# Table of gap between filled and empty levels, distance to the site's neighbours and change in volume per atom for rubidium-doped crystals that contain oxygen

We ran PBEsol calculations in Quantum ESPRESSO 7.5 for 6 rubidium-doped crystals that contain oxygen. The table shows the resulting gap between filled and empty levels, distance to the site's neighbours and change in volume per atom.

```
crystal	crystal structure	defect	gap between filled and empty levels (eV)	mean distance to neighbours (Å)	change in volume (%)
BaTiO3	P4mm	Rb-doped, cell of 40 atoms	0.00	2.88	0.991
K3TaO8	I-42m	Rb-doped, cell of 24 atoms	3.22	2.80	2.317
K3GaO3	C2/m	Rb-doped, cell of 28 atoms	2.78	2.83	1.076
K3NbO8	I-42m	Rb-doped, cell of 48 atoms	2.81	2.79	1.179
SrTiO3	cubic perovskite	Rb-doped, cell of 40 atoms	0.00	2.83	0.610
Ba2ZrPbO6	Fm-3m	Rb-doped, cell of 40 atoms	0.00	3.07	0.223
```

Rb-doped K3TaO8 has the largest change in volume per atom here (2.317 %). Rb-doped Ba2ZrPbO6 has the smallest (0.223 %). A larger change in volume per atom mostly goes with a larger gap between filled and empty levels here. Averaged over the 3 crystals that contain potassium, the change in volume per atom is 1.524 %. For the rest it is 0.608 %.